The table below gives the maximum atomic spin moment and maximum shift of a host atom of 14 point defects in crystals that contain cobalt, calculated with PBEsol in the unnamed plane-wave code.

<table>
<tr><th>crystal</th><th>crystal structure</th><th>defect</th><th>max. spin moment of an atom (μB)</th><th>max. shift of a host atom (Å)</th></tr>
<tr><td>FeCo</td><td>CsCl type</td><td>Fe vacancy, cell of 31 atoms</td><td>2.8</td><td>0.02</td></tr>
<tr><td>Ba2CoO4</td><td>Pnma</td><td>Ba vacancy (9-fold site), cell of 27 atoms</td><td>2.7</td><td>0.40</td></tr>
<tr><td>Fe4CoNi2Pd</td><td>Amm2</td><td>Fe-on-Pd antisite, cell of 32 atoms</td><td>2.7</td><td>0.10</td></tr>
<tr><td>CoMoTeO6</td><td>–</td><td>Mo vacancy, sheet, cell of 35 atoms</td><td>2.5</td><td>2.10</td></tr>
<tr><td>Al2Co3GeO8</td><td>Imm2</td><td>O vacancy (next to 2 Al and 2 Co), cell of 27 atoms</td><td>2.2</td><td>0.28</td></tr>
<tr><td>CoNi9Pd2</td><td>P4/mmm</td><td>Pd vacancy, cell of 47 atoms</td><td>1.9</td><td>0.08</td></tr>
<tr><td>AlCo2</td><td>P-3m1</td><td>Al vacancy, cell of 35 atoms</td><td>1.8</td><td>0.13</td></tr>
<tr><td>TiNbCo4</td><td>F-43m</td><td>Co-on-Nb antisite, cell of 24 atoms</td><td>1.2</td><td>0.21</td></tr>
<tr><td>NbAlCo2</td><td>Heusler</td><td>H interstitial, cell of 33 atoms</td><td>1.0</td><td>0.15</td></tr>
<tr><td>MgTiCo6C2</td><td>P4/mmm</td><td>C vacancy, cell of 39 atoms</td><td>0.5</td><td>0.18</td></tr>
<tr><td>Co3RuSi4</td><td>R3</td><td>Ru vacancy, cell of 31 atoms</td><td>0.3</td><td>0.16</td></tr>
<tr><td>LaCoSi</td><td>P4/nmm</td><td>H interstitial, cell of 25 atoms</td><td>0.3</td><td>0.05</td></tr>
<tr><td>Al6Co3NiRu2</td><td>Pmmm</td><td>C interstitial, cell of 25 atoms</td><td>0.2</td><td>0.38</td></tr>
<tr><td>NaCoO2</td><td>R-3m</td><td>Na vacancy, cell of 27 atoms</td><td>0.1</td><td>0.10</td></tr>
</table>

For this set of crystals, maximum atomic spin moment and maximum shift of a host atom appear to be unrelated.